**Computed shear modulus and Poisson's ratio in crystals of space group P4/mmm**

In this table you will find 9 crystals of space group P4/mmm. I computed their shear modulus and Poisson's ratio with PET-OMAD-S, running UPET 0.3.1.

```
crystal      shear modulus (GPa)  Poisson's ratio
Ag2BrCl                      8.9             0.42
La2SeS                      19.3             0.36
LiAs                        21.0             0.34
Zn2Sn2TeSe3                 25.8             0.31
HfTi                        27.3             0.36
CoRuSi2                     98.1             0.32
NbAl2Ru3                   115.1             0.27
TiRu6Mo                    119.5             0.31
PtRu                       162.6             0.27
```

I find the highest shear modulus for PtRu, at 162.6 GPa, and the lowest for Ag2BrCl, at 8.9 GPa. Where the Poisson's ratio is higher, the shear modulus is mostly lower. I would point to HfTi and LiAs as a case that goes against this. Although HfTi has the higher Poisson's ratio (0.36, compared with 0.34), its shear modulus (27.3 GPa) is higher than that of LiAs (21.0 GPa). If I average the shear modulus over the 4 crystals that contain ruthenium, I get 123.8 GPa. For the rest the mean is 20.5 GPa.